Mean nearest-neighbour distance, formation energy and density of crystals of space group P4/mmm

Using VASP 6.6.1 with PBE, we obtained the mean nearest-neighbour distance, formation energy and density of 8 crystals of space group P4/mmm, listed in the table below.

| crystal | mean nearest-neighbour distance (Å) | formation energy (eV/atom) | density (g/cm³) |
|---|---|---|---|
| CsRb | 5.245 | -0.01 | 1.8 |
| Mg2CdPI2Cl | 2.843 | -0.71 | 4.2 |
| Rb2Pb2H5Br | 2.541 | -0.16 | 4.5 |
| CaZr2SnSe6 | 2.826 | -0.91 | 4.8 |
| Sr2NbSbO6 | 2.218 | -2.38 | 5.5 |
| La2AlBiO6 | 2.138 | -2.34 | 7.0 |
| WTeO2 | 2.119 | -1.34 | 7.1 |
| AlNi6Si | 2.474 | -0.45 | 7.6 |

AlNi6Si reaches the highest density in the table (7.6 g/cm³), while CsRb has the lowest (1.8 g/cm³). Crystals with a higher density mostly have a smaller mean nearest-neighbour distance. An exception appears between AlNi6Si (density 7.6 g/cm³, mean nearest-neighbour distance 2.474 Å) and La2AlBiO6 (density 7.0 g/cm³, mean nearest-neighbour distance 2.138 Å). The density is higher for AlNi6Si, but its mean nearest-neighbour distance is larger.

Whether each of these crystals can actually be made is not settled by such calculations, and some are known only on paper.